**Summary of mean nearest-neighbour distance and surface energy in films that contain zirconium**

The table lists mean nearest-neighbour distance and surface energy for 9 films that contain zirconium, calculated with rigid-ion Morse in LAMMPS.

```
crystal,crystal structure,film,mean nearest-neighbour distance (Å),surface energy (J/m²)
ZrO2(001),P4_2/mnm,4.9 Å,2.021,3.1
MgZrO3(11-20),R3c,8.0 Å,2.021,2.2
ZrGeO4(100),Cmmm,6.5 Å,1.901,2.2
BaCaZr2O6(100),Imm2,8.8 Å,2.164,2.0
ZrTi3O8(010),Cmmm,9.8 Å,1.921,1.9
BaSrZr2O6(100),I-42m,5.8 Å,2.152,1.8
Sr2ZrTiO6(100),I4/m,11.4 Å,2.067,1.7
CaSc2ZrO6(010),P2_1/c,5.1 Å,2.061,1.2
ZrTiO4(100),C2/m,6.1 Å,1.903,1.1
```

No clear link between the mean nearest-neighbour distance and the surface energy appears here. With 3.1 J/m², ZrO2(001) tops the table in surface energy. At the bottom is ZrTiO4(100), with 1.1 J/m². The 3 crystals that contain titanium have a mean surface energy of 1.6 J/m², the others one of 2.1 J/m².